Calculated maximum gap near the Fermi level and maximum atomic spin moment for point defects in crystals that contain oxygen

The maximum gap near the Fermi level and maximum atomic spin moment shown here for 9 point defects in crystals that contain oxygen were obtained by calculation, with revPBE as the method and GPAW 26.7.0 as the program. For the structures themselves we relied on a previous relaxation with PBE.

| crystal | crystal structure | defect | max. gap near the Fermi level (eV) | max. spin moment of an atom (μB) |
|---|---|---|---|---|
| ZrTi2Pb3O9 | Pmm2 | 11.1% N | 1.5 | 0.2 |
| Sr2CaO3 | P-3m1 | 16.7% N, −2.4% biaxial strain in the (0001) plane | 1.7 | 0.3 |
| KBe2BO3F2 | R32 | B vacancy, cell of 35 atoms | 4.9 | 0.5 |
| ZrHfGe2O8 | I-4 | Bi-doped, cell of 24 atoms | 2.2 | 0.2 |
| Be4TeO7 | F-43m | Be vacancy, cell of 47 atoms | 0.9 | 0.2 |
| Li2ZrTeO6 | R3 | Nb-doped, cell of 40 atoms | 2.8 | 0.1 |
| Mg5Zn2O7 | C2/m | 20% Cu | 1.3 | 0.6 |
| SnSiO4 | P2 | 8.33% N | 1.8 | 0.3 |
| HfO2 | P4_2/nmc | Ta-doped, cell of 24 atoms | 3.8 | 0.7 |

The largest maximum gap near the Fermi level in the table belongs to the B vacancy in KBe2BO3F2, at 4.9 eV, and the smallest to the Be vacancy in Be4TeO7, at 0.9 eV. If we set the maximum gap near the Fermi level against the maximum atomic spin moment, no clear pattern emerges for these crystals.